## Shear modulus, elastic constant C12 and minimum optical phonon frequency for a set of crystals of space group P-6m2

For 10 crystals of space group P-6m2, the shear modulus, elastic constant C12 and minimum optical phonon frequency were calculated with PET-OMAD-S, using UPET 0.3.1, and the results are collected in the following table.

| crystal | shear modulus (GPa) | C12 (GPa) | min. optical phonon at Γ (cm⁻¹) |
|---|---|---|---|
| TaVC2 | 148 | 170.2 | 180.7 |
| NbMo2CN2 | 192 | 191.8 | 162.5 |
| TaNb2CN2 | 173 | 163.1 | 122.4 |
| Al3Pt | 26 | 93.0 | 101.4 |
| HfTi2NbN4 | 142 | 164.4 | 93.5 |
| TiAlMoC | 108 | 89.2 | 86.1 |
| Zr4AlSn | 51 | 96.0 | 76.9 |
| Zr2HfN3 | 148 | 147.3 | 71.5 |
| LuMg6Hf | 28 | 37.7 | 58.7 |
| KIn6Cu4 | 25 | 41.0 | 46.7 |

Of the crystals listed, TaVC2 has the highest minimum optical phonon frequency (180.7 cm⁻¹), while KIn6Cu4 has the lowest minimum optical phonon frequency (46.7 cm⁻¹). As a rule, though not without exceptions, the minimum optical phonon frequency is higher for those crystals whose elastic constant C12 is higher. The trend does not hold for Zr2HfN3 and Al3Pt: although Zr2HfN3 has the higher elastic constant C12 of the two (147.3 GPa against 93.0 GPa), its minimum optical phonon frequency of 71.5 cm⁻¹ is lower than the 101.4 cm⁻¹ of Al3Pt.